Computed mean nearest-neighbour distances for selected crystals of two elements

For this exercise, the mean nearest-neighbour distances of 11 crystals of two elements were calculated with SevenNet-0, using SevenNet, and collected in the table below. We obtained the mean atomic mass from the formula of each crystal, not from the calculations.

<table>
<tr><th>crystal</th><th>structure</th><th>mean nearest-neighbour distance (Å)</th><th>mean atomic mass (u)</th></tr>
<tr><td>TiAl</td><td>Pnma</td><td>2.713</td><td>37.42</td></tr>
<tr><td>NaAg</td><td>CsCl type</td><td>3.084</td><td>65.43</td></tr>
<tr><td>TaW</td><td>P4/nmm</td><td>2.782</td><td>182.39</td></tr>
<tr><td>La2O3</td><td>P-3m1</td><td>2.443</td><td>65.16</td></tr>
<tr><td>AlP</td><td>rock salt</td><td>2.531</td><td>28.98</td></tr>
<tr><td>TiO2</td><td>P4_2/mnm</td><td>1.963</td><td>26.62</td></tr>
<tr><td>ScH2</td><td>fluorite</td><td>2.068</td><td>15.66</td></tr>
<tr><td>Mo2C</td><td>Fd-3m</td><td>2.129</td><td>67.97</td></tr>
<tr><td>Hf5Ga3</td><td>P6_3/mcm</td><td>2.780</td><td>137.70</td></tr>
<tr><td>BeF2</td><td>fluorite</td><td>1.983</td><td>15.67</td></tr>
<tr><td>SiGe3</td><td>P6_3mc</td><td>2.437</td><td>61.49</td></tr>
</table>

Reading down the column, we found the largest mean nearest-neighbour distance for NaAg (3.084 Å) and the smallest mean nearest-neighbour distance for TiO2 (1.963 Å). As a rule, though not without exceptions, the crystals with the larger mean nearest-neighbour distance were also those with the higher mean atomic mass. This did not hold for TiAl and Mo2C. Although the mean nearest-neighbour distance was larger for TiAl (2.713 Å) than for Mo2C (2.129 Å), the mean atomic mass of TiAl (37.42 u) was lower than that of Mo2C (67.97 u). We also recorded an exception for NaAg against Hf5Ga3. With mean nearest-neighbour distance values of 3.084 Å and 2.780 Å, NaAg was the one with the larger mean nearest-neighbour distance, but its mean atomic mass (65.43 u) was lower than that of Hf5Ga3 (137.70 u).